**Crystals that contain sodium: calculated Poisson's ratio and mean nearest-neighbour distance**

This table gives the Poisson's ratio and mean nearest-neighbour distance for 12 crystals that contain sodium. The values come from calculations with LDA, done in SIESTA.

| crystal | structure | Poisson's ratio | mean nearest-neighbour distance (Å) |
|---|---|---|---|
| NaLi2Pb | Heusler | 0.23 | 2.9582 |
| Na3P | P6_3/mmc | 0.25 | 2.8258 |
| NaCu2 | cubic Laves | 0.27 | 2.6149 |
| Na2LiSb | P6_3mc | 0.28 | 2.8744 |
| CsNa2Sb | Heusler | 0.28 | 3.4000 |
| Na3Bi | Fm-3m | 0.29 | 3.2287 |
| NaGe2 | CdI2 type | 0.29 | 2.6654 |
| NaCuSe | P4/nmm | 0.29 | 2.6346 |
| CsNa2As | Heusler | 0.36 | 3.2641 |
| NaAl2AgSe4 | I-4 | 0.40 | 2.4555 |
| NaGa2AgSe4 | I-4 | 0.40 | 2.4710 |
| CsNa2P | Heusler | 0.41 | 3.2050 |

The Poisson's ratio of CsNa2P is 0.41, the highest in the table. The Poisson's ratio of NaLi2Pb is 0.23, the lowest. Knowing the Poisson's ratio of a crystal here says little about its mean nearest-neighbour distance. Among the crystals, 3 contain selenium. Their mean Poisson's ratio is 0.36, against 0.30 for the rest.